Crystals of space group P3m1: band gaps

Quantum ESPRESSO 7.5 calculations at the PBEsol level were carried out for 6 crystals of space group P3m1, and the resulting band gaps are tabulated below. All crystal structures had first been relaxed with PBE before the values were calculated. Unlike the other values, the mean atomic mass follows from the chemical formula.

```
crystal,band gap (eV),mean atomic mass (u)
Al2PN,0.0,25
CrWN2,0.0,66
NbCrC,0.0,52
Al2GaSb3,0.3,81
Al2GaAs3,0.9,58
Al2GaP3,1.5,36
```

The mean atomic mass and the band gap do not appear to be related in any clear way here. The series Al2GaP3 1.5 eV, Al2GaAs3 0.9 eV, Al2GaSb3 0.3 eV differs only in one element, taken successively further down its group. The band gap decreases at every step. The mean band gap amounts to 0.9 eV among the 3 crystals that contain gallium and to 0.0 eV among the rest. Band gaps calculated with PBEsol are usually smaller than measured ones.